# Calculated maximum atomic spin moment, longitudinal speed of sound, density of states near the Fermi level and degree of spin polarisation near the Fermi level of crystals of four elements

This section reports the maximum atomic spin moment, longitudinal speed of sound, density of states near the Fermi level and degree of spin polarisation near the Fermi level of 7 crystals of four elements. The values were calculated with the unnamed plane-wave code, using LDA.

```json
[
  {"crystal": "CaCoNiSn2 (I-4m2)", "max. spin moment of an atom (μB)": 0.471, "longitudinal speed of sound (km/s)": 4.03, "DOS within 0.2 eV of the Fermi level (states/eV per atom)": 0.777, "degree of spin polarisation (%)": 7.55},
  {"crystal": "MnAlNiAu (Pmmm)", "max. spin moment of an atom (μB)": 2.897, "longitudinal speed of sound (km/s)": 5.11, "DOS within 0.2 eV of the Fermi level (states/eV per atom)": 0.763, "degree of spin polarisation (%)": 76.80},
  {"crystal": "MnAlNiIr (Pmmm)", "max. spin moment of an atom (μB)": 3.271, "longitudinal speed of sound (km/s)": 5.50, "DOS within 0.2 eV of the Fermi level (states/eV per atom)": 0.514, "degree of spin polarisation (%)": 16.29},
  {"crystal": "MnGaNiRh (Pmmm)", "max. spin moment of an atom (μB)": 3.388, "longitudinal speed of sound (km/s)": 5.76, "DOS within 0.2 eV of the Fermi level (states/eV per atom)": 0.445, "degree of spin polarisation (%)": 6.92},
  {"crystal": "MnInNiRh (Pmmm)", "max. spin moment of an atom (μB)": 3.603, "longitudinal speed of sound (km/s)": 5.32, "DOS within 0.2 eV of the Fermi level (states/eV per atom)": 0.429, "degree of spin polarisation (%)": 9.11},
  {"crystal": "MnCoRhGe (F-43m)", "max. spin moment of an atom (μB)": 3.264, "longitudinal speed of sound (km/s)": 5.88, "DOS within 0.2 eV of the Fermi level (states/eV per atom)": 0.383, "degree of spin polarisation (%)": 33.37},
  {"crystal": "BaLaFe2O6 (Fm-3m)", "max. spin moment of an atom (μB)": 2.419, "longitudinal speed of sound (km/s)": 6.88, "DOS within 0.2 eV of the Fermi level (states/eV per atom)": 0.339, "degree of spin polarisation (%)": 51.76}
]
```

The densities of states near the Fermi level roughly run against the longitudinal speeds of sound, with the lower densities of states near the Fermi level found mostly among the crystals of higher longitudinal speed of sound. This does not hold for MnAlNiIr compared with MnInNiRh. With a higher longitudinal speed of sound, 5.50 km/s versus 5.32 km/s, MnAlNiIr nonetheless has a higher density of states near the Fermi level, 0.514 states/eV per atom versus 0.429 states/eV per atom. Of the crystals listed, BaLaFe2O6 has the highest longitudinal speed of sound, 6.88 km/s, and CaCoNiSn2 has the lowest longitudinal speed of sound, 4.03 km/s.